### Computed density, volume per atom and formation energy across crystals that contain copper

Below are the density, volume per atom and formation energy of 15 crystals that contain copper. All values come from PET-OMat-S calculations run in UPET.

| crystal | structure | density (g/cm³) | volume per atom (Å³) | formation energy (eV/atom) |
|---|---|---|---|---|
| Al4Ni3Cu | P4/mmm | 5.878 | 12.27 | -0.5525 |
| TaCu3Se3S | R3m | 5.854 | 22.71 | -0.5487 |
| Zn4Cu2AuPt | Pmmm | 11.363 | 14.26 | -0.2353 |
| Al3NiCu2 | Fmm2 | 5.401 | 13.67 | -0.1613 |
| CoCuSi4 | R-3m | 4.758 | 13.66 | -0.1531 |
| TiNbAl2Cu4 | Pmm2 | 6.567 | 14.19 | -0.1367 |
| CuAuSn | I4/mmm | 11.216 | 18.72 | -0.1139 |
| InNiCu2 | F-43m | 9.061 | 13.77 | -0.0038 |
| Co2Ni3Cu2 | R3m | 9.042 | 11.05 | 0.0262 |
| ZrTaCu2 | Pmma | 10.190 | 16.27 | 0.0311 |
| CuSn4 | I4/mmm | 7.306 | 24.47 | 0.0752 |
| InCu2Au2 | P3m1 | 12.460 | 16.95 | 0.0883 |
| Co3Cu | P4/mmm | 8.976 | 11.12 | 0.0892 |
| Co3Cu3Sb2 | P4mm | 9.296 | 13.64 | 0.1192 |
| Nb2Cu | P4/mmm | 7.551 | 18.28 | 0.6382 |

In this table, density and volume per atom show no clear relation to each other. Throughout this report, density equals mean atomic mass over volume per atom. Taking u and Å³ as units, a factor of 1.6605 converts the quotient to g/cm³. Ranked by volume per atom, CuSn4 stands at the top with 24.47 Å³ and Co2Ni3Cu2 at the bottom with 11.05 Å³. Taking the 4 crystals that contain cobalt separately, their mean volume per atom is 12.37 Å³, and that of the others 16.87 Å³.